For 8 crystals that contain silicon we computed the Debye temperature and elastic constant C44 with PET-OMAD-S in UPET, and the results are collected in the table.

```
crystal	structure	elastic Debye temperature (K)	C44 (GPa)
Pd3Si2	P-3m1	240	17.5
SrPt2Si	P6_222	251	52.0
SiGe3Sn2	P3m1	269	25.3
TaNbSi2	R-3m	329	101.7
SrSi2	P4_132	348	42.5
Si9C	I-4	649	79.5
Ti3SiC2	P6_3/mmc	774	161.3
SiC	R-3m	1051	110.3
```

The Debye temperature and the elastic constant C44 broadly move together here. Where the Debye temperature is higher, the elastic constant C44 is mostly higher too. Compare SiGe3Sn2 with SrPt2Si. Although SiGe3Sn2 has a higher Debye temperature (269 K versus 251 K), its elastic constant C44 is lower (25.3 GPa versus 52.0 GPa). For the 3 crystals that contain carbon, the Debye temperature averages 825 K, compared with 287 K for all the others.